**Minimum optical phonon frequency, maximum zone-centre phonon frequency without LO shift and mean nearest-neighbour distance of crystals of space group P4/mmm**

For 9 crystals of space group P4/mmm, the minimum optical phonon frequency, maximum zone-centre phonon frequency without LO shift and mean nearest-neighbour distance were calculated with MACE-MPA-0 using MACE and are given below. The column of mean atomic mass is taken from the formulae and does not depend on the calculations.

<table>
<tr><th>crystal</th><th>mean atomic mass (u)</th><th>min. optical phonon at Γ (cm⁻¹)</th><th>max. phonon at Γ, no LO shift (cm⁻¹)</th><th>mean nearest-neighbour distance (Å)</th></tr>
<tr><td>NbCr3N4</td><td>38.12</td><td>−108</td><td>467.2</td><td>2.0416</td></tr>
<tr><td>La2TiFeO6</td><td>47.75</td><td>−101</td><td>603.8</td><td>2.0994</td></tr>
<tr><td>InPb2SbO6</td><td>74.70</td><td>−125</td><td>681.6</td><td>2.1835</td></tr>
<tr><td>KLaZr2O6</td><td>45.64</td><td>−96</td><td>761.0</td><td>2.2487</td></tr>
<tr><td>NbAl5Rh4</td><td>63.95</td><td>74</td><td>362.0</td><td>2.6117</td></tr>
<tr><td>BaCaCu2Se4</td><td>77.55</td><td>29</td><td>198.9</td><td>2.6647</td></tr>
<tr><td>CoRuSn4</td><td>105.81</td><td>64</td><td>169.2</td><td>2.6928</td></tr>
<tr><td>In2Pt8Te</td><td>174.35</td><td>43</td><td>162.6</td><td>2.7925</td></tr>
<tr><td>GeSnSeS</td><td>75.59</td><td>−141</td><td>126.6</td><td>2.8500</td></tr>
</table>

The largest mean nearest-neighbour distance in the table is found for GeSnSeS (2.8500 Å), the smallest for NbCr3N4 (2.0416 Å). As a rule, crystals whose mean nearest-neighbour distance is larger have a lower maximum zone-centre phonon frequency without LO shift. The tendency is not followed by KLaZr2O6 and NbCr3N4. Although the mean nearest-neighbour distance of KLaZr2O6 is larger (2.2487 Å against 2.0416 Å), its maximum zone-centre phonon frequency without LO shift is higher than that of NbCr3N4 (761.0 cm⁻¹ against 467.2 cm⁻¹). In the table, negative phonon frequencies denote imaginary frequencies, which indicate that the structure is not stable in this form. Calculations of this kind do not show whether all of these crystals can be made, and some of them exist only on paper.